Computed minimum optical phonon frequency, mean nearest-neighbour distance and Poisson's ratio for crystals of space group C2/m

Listed here are 12 crystals of space group C2/m together with their minimum optical phonon frequency, mean nearest-neighbour distance and Poisson's ratio. All values were obtained from SevenNet-l3i5 calculations carried out in SevenNet 0.13.0.

| crystal | min. optical phonon at Γ (cm⁻¹) | mean nearest-neighbour distance (Å) | Poisson's ratio |
|---|---|---|---|
| Ta2Nb2CrN5 | 36 | 2.10 | 0.37 |
| Sc5Al2P7 | -26 | 2.57 | 0.35 |
| Ti3CN2 | 171 | 2.13 | 0.25 |
| SiGePb2O8 | 63 | 1.88 | 0.28 |
| Ti7NbN8 | 132 | 2.11 | 0.31 |
| HfNb2N3 | 77 | 2.20 | 0.35 |
| Cd4PbSe5 | 36 | 2.88 | 0.32 |
| Ni4Pd | 113 | 2.47 | 0.36 |
| Sr2RuSnO6 | 77 | 2.13 | 0.36 |
| Ag2Sb8O21 | 46 | 2.04 | 0.36 |
| ScInCu2O4 | 57 | 1.93 | 0.37 |
| Rb8NbGaO8 | -196 | 2.29 | 0.33 |

Values of the mean nearest-neighbour distance extend from 2.88 Å in the case of Cd4PbSe5 to 1.88 Å in the case of SiGePb2O8. Knowing the mean nearest-neighbour distance of a crystal in this table gives little indication of its minimum optical phonon frequency.

In the table of phonon frequencies, a negative value denotes an imaginary frequency, which indicates that the structure is not stable in this form.